# Computed volume per atom and density of states near the Fermi level across crystals of space group C2/m that contain oxygen

The table below lists the volume per atom and density of states near the Fermi level of 9 crystals of space group C2/m that contain oxygen, calculated with PBEsol in VASP.

```
crystal    volume per atom (Å³)  DOS within 0.2 eV of the Fermi level (states/eV per atom)
Li4CdGeO4                  10.7                                                        0.2
FeCoBi2O6                  11.1                                                        0.6
Li4MgPbO4                  11.5                                                        0.1
AlRuBi2O6                  11.7                                                        0.3
AlFe2BiO6                  12.1                                                        0.4
Sr2TaRuO6                  12.4                                                        0.3
Sr2ScRuO6                  12.5                                                        0.3
RuSnPb2O6                  12.9                                                        0.4
Y4BiAsO4                   18.7                                                        0.1
```

The largest volume per atom in the table belongs to Y4BiAsO4 (18.7 Å³), the smallest to Li4CdGeO4 (10.7 Å³). There is no evident trend linking density of states near the Fermi level to volume per atom in the data below.